Effective electron mass and formation energy, calculated for crystals that contain lithium

This brief covers 15 crystals that contain lithium. Their effective electron mass and formation energy were calculated with PBEsol, run in ABINIT.

```
crystal	electron mass (mₑ)	formation energy (eV/atom)
Li2NbBiO6 (R-3)	0.723	-1.908
Li8GeO6 (R-3)	0.656	-1.921
Li2SbPO6 (R-3)	0.634	-1.816
Li8SnO6 (R-3)	0.598	-1.915
LiNbS3 (C2/m)	0.504	-1.016
NaLiTa2O6 (Amm2)	0.468	-2.695
RbLiTa2O6 (R32)	0.458	-2.650
Li3ICl2 (I4/mmm)	0.427	-1.662
Rb3NaLi4O4 (Pm)	0.413	-1.408
Li4H8Br3ClO4 (Pm)	0.393	-1.384
Li4I3Cl (Pm-3m)	0.373	-1.463
Na3LiO2 (Pn-3m)	0.372	-1.287
LiAgCl2 (R-3m)	0.371	-1.139
LiBiO2 (I4_1/amd)	0.152	-1.398
LiZnN (P2_1/c)	0.140	-0.297
```

As a tendency, a higher formation energy goes with a smaller effective electron mass. LiNbS3 and Li4I3Cl run against this: LiNbS3 has the higher formation energy (-1.016 eV/atom against -1.463 eV/atom), yet its effective electron mass is larger, 0.504 mₑ against 0.373 mₑ. Similarly, Li2NbBiO6 has a higher formation energy than NaLiTa2O6, at -1.908 eV/atom compared with -2.695 eV/atom, while its effective electron mass is larger, at 0.723 mₑ compared with 0.468 mₑ.